Listed here are the surface energy and mean nearest-neighbour distance of 13 films with (100) faces that contain silicon. All values were obtained from PET-OMat-S calculations run in UPET 0.3.1.

```
crystal        crystal structure    film  surface energy (J/m²)  mean nearest-neighbour distance (Å)
TiNiSi(100)                 Pnma   9.1 Å                   2.50                                2.370
Ru5Si3(100)                 Pbam  13.0 Å                   2.42                                2.412
Co2Si(100)                  Pnma   7.3 Å                   2.33                                2.305
HfSi(100)                   Pnma  10.3 Å                   2.30                                2.573
YRh2Si2(100)              I4/mmm   8.0 Å                   1.84                                2.503
NiRuSi2(100)              Pmn2_1   7.5 Å                   1.81                                2.319
TiTaSiGe(100)             Pmn2_1   7.0 Å                   1.60                                2.527
HfTaSi4(100)                Pmma   5.4 Å                   1.56                                2.521
PdPtSi2(100)              Pmn2_1   7.2 Å                   1.31                                2.397
Ir2RuSi6(100)             I4/mmm   7.9 Å                   1.27                                2.413
SiO2(100)               P4_2/mnm   4.2 Å                   0.95                                1.704
CaGa3Si(100)                I4mm   9.0 Å                   0.46                                2.678
SiGeO4(100)                 P2_1   4.4 Å                   0.45                                1.659
```

Of all entries, TiNiSi(100) has the highest surface energy, at 2.50 J/m², while SiGeO4(100) has the lowest surface energy, at 0.45 J/m². In this set of crystals, mean nearest-neighbour distance and surface energy do not appear to be related in any clear way. Ru5Si3(100) and PdPtSi2(100) have almost the same mean nearest-neighbour distance (2.412 Å and 2.397 Å), but clearly differ in surface energy (2.42 J/m² and 1.31 J/m²).